Listed here are 13 crystals of space group I4mm with their mean nearest-neighbour distance, elastic constant C13 and elastic constant C11. The values were calculated with PET-OMat-S, using UPET.

| crystal | mean nearest-neighbour distance (Å) | C13 (GPa) | C11 (GPa) |
|---|---|---|---|
| Co3Ni2Pd2 | 2.5106 | 151.30 | 313.10 |
| GaNiSn | 2.6168 | 28.04 | 71.89 |
| NbCrWSi6 | 2.5489 | 100.52 | 303.90 |
| HfPdBi | 2.9108 | 68.91 | 123.16 |
| CoIrRu | 2.5936 | 171.62 | 504.58 |
| Ni6SiS2 | 2.2797 | 113.21 | 209.05 |
| YNbPd | 2.8901 | 85.20 | 147.10 |
| TiTaNbC3 | 2.1803 | 130.13 | 514.62 |
| CoPtRuSi6 | 2.3783 | 144.46 | 212.83 |
| LaZnNi2Si | 2.4902 | 84.53 | 155.90 |
| GaFeMo | 2.5230 | 146.89 | 287.70 |
| BaNi2AsP | 2.4996 | 56.72 | 125.31 |
| LaBC | 1.8126 | 17.17 | 120.64 |

No consistent connection between the mean nearest-neighbour distance and the elastic constant C11 can be seen among these crystals. GaNiSn and CoIrRu have almost the same mean nearest-neighbour distance (2.6168 Å and 2.5936 Å), but their elastic constants C11 differ clearly: 71.89 GPa against 504.58 GPa. No crystal in the table exceeds the mean nearest-neighbour distance of HfPdBi, which is 2.9108 Å, and none falls below that of LaBC, which is 1.8126 Å.